### Computed densities of states near the Fermi level for a set of crystals that contain nickel

This table contains 12 crystals that contain nickel. Their densities of states near the Fermi level were not taken from experiment but calculated with PBEsol in SIESTA 5.4.2. The geometries are those obtained from an earlier relaxation with PBE. The mean atomic mass listed in the table follows from the formula of each crystal rather than from the computed results. The ability to make all of these crystals is not demonstrated by the calculations. Some exist only on paper.

<table>
<tr><th>crystal</th><th>structure</th><th>mean atomic mass (u)</th><th>DOS within 0.2 eV of the Fermi level (states/eV per atom)</th></tr>
<tr><td>Ni3Ru7</td><td>Amm2</td><td>88.36</td><td>1.157</td></tr>
<tr><td>MnNiTeSe</td><td>P3m1</td><td>80.05</td><td>0.468</td></tr>
<tr><td>Fe4CoNi4Pt</td><td>Pm</td><td>71.22</td><td>0.782</td></tr>
<tr><td>Ni3Pd3Si2Ge</td><td>P-6</td><td>69.35</td><td>0.272</td></tr>
<tr><td>Ga3Ni2</td><td>P-3m1</td><td>65.31</td><td>0.292</td></tr>
<tr><td>Ni2SiGe</td><td>Pmm2</td><td>54.53</td><td>0.323</td></tr>
<tr><td>Ni2SiGe</td><td>Pmc2_1</td><td>54.53</td><td>0.303</td></tr>
<tr><td>Co2NiRuSi4</td><td>R-3m</td><td>48.75</td><td>0.391</td></tr>
<tr><td>TiNi2MoSi4</td><td>P2/m</td><td>46.69</td><td>0.496</td></tr>
<tr><td>Al2NiCu</td><td>Imm2</td><td>44.05</td><td>0.394</td></tr>
<tr><td>AlNi</td><td>P3m1</td><td>42.84</td><td>0.596</td></tr>
<tr><td>AlNi</td><td>P2_13</td><td>42.84</td><td>0.304</td></tr>
</table>

The highest density of states near the Fermi level in the table is found for Ni3Ru7 (1.157 states/eV per atom), the lowest for Ni3Pd3Si2Ge (0.272 states/eV per atom). Within this set of crystals, the density of states near the Fermi level cannot be inferred from the mean atomic mass, since no clear connection between the two is present. When the table is divided into the 3 crystals that contain germanium and the rest, mean values of the density of states near the Fermi level of 0.299 states/eV per atom and 0.542 states/eV per atom are found.